## Calculation record: volume per atom and transverse speed of sound of crystals of three elements

Calculations with PET-MAD-S 1.6+D3(BJ) in UPET 0.3.1 gave the volume per atom and transverse speed of sound of 8 crystals of three elements, which the table reports.

```
crystal,structure,volume per atom (Å³),transverse speed of sound (km/s)
CuAg3Br4,P-43m,27.613,0.71
YInN2,R3m,16.864,2.52
Na8Se3S,Pm-3m,24.390,2.58
Zn2SeS,P-4m2,20.779,2.58
MgGeN2,P3m1,11.805,4.38
Al4N3F3,C2,9.587,5.08
Al5GaN6,P31m,10.470,5.72
Sc5Al3N8,Cmm2,10.074,6.42
```

Across the table, the volume per atom mostly decreases as the transverse speed of sound increases. Na8Se3S and YInN2 depart from this tendency. The transverse speed of sound of Na8Se3S is higher (2.58 km/s against 2.52 km/s), but its volume per atom is larger (24.390 Å³ against 16.864 Å³).

Averaged over the 5 crystals that contain nitrogen, the volume per atom is 11.760 Å³. For the remaining crystals it is 24.261 Å³. The volume per atom is largest for CuAg3Br4, at 27.613 Å³, and smallest for Al4N3F3, at 9.587 Å³.